# Crystals that contain oxygen and their minimum direct gap and density

Listed here are 15 crystals that contain oxygen with their minimum direct gap and density. The values come from calculations with PBEsol, run in VASP 6.6.1.

| crystal | structure | minimum direct gap (eV) | density (g/cm³) |
|---|---|---|---|
| Hf2N2O | Cm | 2.0 | 11.459 |
| HfTi2Pb3O9 | P-3m1 | 2.2 | 9.058 |
| Hf3SnO8 | P2/m | 3.1 | 8.786 |
| Mg5Hg2O7 | R-3m | 1.1 | 7.030 |
| Zr3GeO8 | I-42m | 4.2 | 6.035 |
| BaSrO4 | Cmmm | 2.4 | 5.344 |
| YNbSi2O8 | I-4 | 2.8 | 5.117 |
| TiSi2GeO8 | Pm | 1.3 | 4.753 |
| TaVO5 | Pnma | 2.1 | 4.478 |
| LiNbO3 | R3m | 3.6 | 3.997 |
| HfTi3O8 | Pm | 3.1 | 3.575 |
| K4HfCO6 | Imm2 | 3.5 | 3.518 |
| CaLi2MgAsPO8 | P3 | 4.4 | 3.405 |
| Li4GeO4 | P-1 | 4.1 | 3.092 |
| KBe2BH2O3 | R32 | 4.9 | 1.952 |

- The density and the minimum direct gap mostly move in opposite directions in this table.
- Hf3SnO8 runs against this tendency: its density of 8.786 g/cm³ is higher than that of TiSi2GeO8 (4.753 g/cm³), yet its minimum direct gap, 3.1 eV, is larger than the 1.3 eV of TiSi2GeO8.
- Averaged over the 3 crystals that contain lithium, the minimum direct gap is 4.0 eV, against 2.7 eV for the rest.
- The minimum direct gap ranges from 1.1 eV for Mg5Hg2O7 to 4.9 eV for KBe2BH2O3.